**Crystals that contain oxygen: band gaps**

The rows hold 7 crystals that contain oxygen. Their band gaps are calculated values, obtained with G0W0@PBE in VASP. The geometries come from an earlier relaxation with PBE. Unlike the other values, mean atomic mass is taken directly from the formula.

| crystal | mean atomic mass (u) | band gap (eV) |
|---|---|---|
| RbTaO3 (R3m) | 63 | 3.7 |
| HfTiO4 (Pmma) | 48 | 3.7 |
| K2TaNbO6 (Fm-3m) | 45 | 2.6 |
| Ga3InO6 (R3) | 42 | 3.3 |
| Sn2CO6 (C2) | 38 | 3.6 |
| Na3BrO (Pm-3m) | 33 | 3.3 |
| YHO2 (Pmn2_1) | 30 | 6.5 |

Here the band gap of a crystal does not help to predict its mean atomic mass. The largest band gap belongs to YHO2 (6.5 eV), and the smallest band gap to K2TaNbO6 (2.6 eV).